# Summary: mean nearest-neighbour distance and density of crystals of two elements

For 11 crystals of two elements I computed the mean nearest-neighbour distance and density with PET-OMat-S in UPET. The table gives the results. The mean atomic mass is not a calculated result but follows from the formula.

| crystal | mean nearest-neighbour distance (Å) | density (g/cm³) | mean atomic mass (u) |
|---|---|---|---|
| LiAl3 (P6_3/mmc) | 2.833 | 2.24 | 22 |
| Si5Ge2 (R3m) | 2.381 | 3.19 | 41 |
| LaAl4 (I4/mmm) | 2.760 | 3.85 | 49 |
| YAl2 (cubic Laves) | 2.945 | 3.88 | 48 |
| Fe3Co (Fm-3m) | 2.461 | 8.19 | 57 |
| Ni2Cu (I4/mmm) | 2.467 | 9.05 | 60 |
| Co6Ru (C2/m) | 2.478 | 9.55 | 65 |
| WTe2 (Pa-3) | 2.759 | 9.60 | 146 |
| TaV2 (cubic Laves) | 2.668 | 10.35 | 94 |
| Ag5W3 (Im-3m) | 2.803 | 13.36 | 136 |
| Ta2W (Fmmm) | 2.774 | 17.29 | 182 |

The highest density I found is that of Ta2W (17.29 g/cm³). The lowest density is that of LiAl3 (2.24 g/cm³). The mean atomic mass and the density tend to go together: a higher mean atomic mass mostly comes with a higher density. Compared with YAl2, LaAl4 has a higher mean atomic mass (49 u against 48 u) and still a density that is lower (3.85 g/cm³ against 3.88 g/cm³). The mean density is 13.42 g/cm³ for the 3 crystals that contain tungsten and 6.29 g/cm³ for the remaining ones.